# Table of films that contain tin with their surface energy relative to the bulk and H2, band gap and electron affinity

The table below lists the surface energy relative to the bulk and H2, band gap and electron affinity of 7 films that contain tin, all calculated with PBEsol in GPAW 26.7.0.

| crystal | crystal structure | film | surface energy against bulk and H2 (J/m²) | band gap (eV) | electron affinity (eV) |
|---|---|---|---|---|---|
| Si5Sn(11-20) | P3m1 | 7.9 Å, H-capped | 0.11 | 1.1 | 3.57 |
| Si3Sn(100) | Pmn2_1 | 4.0 Å, H-capped | 0.21 | 1.9 | 3.09 |
| SiSn(100) | Imm2 | 8.4 Å, H-capped | 0.22 | 1.0 | 3.50 |
| SiGe4Sn(100) | Imm2 | 8.2 Å, H-capped | 0.33 | 0.7 | 3.72 |
| Ge2Sn(11-20) | P-3m1 | 8.4 Å, H-capped | 0.37 | 0.7 | 3.74 |
| Ge5Sn(100) | I-4m2 | 6.2 Å, H-capped | 0.38 | 0.8 | 3.63 |
| GeSn(110) | zinc blende | 8.6 Å, H-capped | 0.43 | 0.7 | 3.78 |

Broadly, the crystals with a larger band gap are the ones with a smaller electron affinity, though there are exceptions. It doesn't hold for Si5Sn(11-20) and SiSn(100). With 1.1 eV against 1.0 eV, Si5Sn(11-20) has the larger band gap of the two, yet its electron affinity (3.57 eV) is larger than that of SiSn(100) (3.50 eV).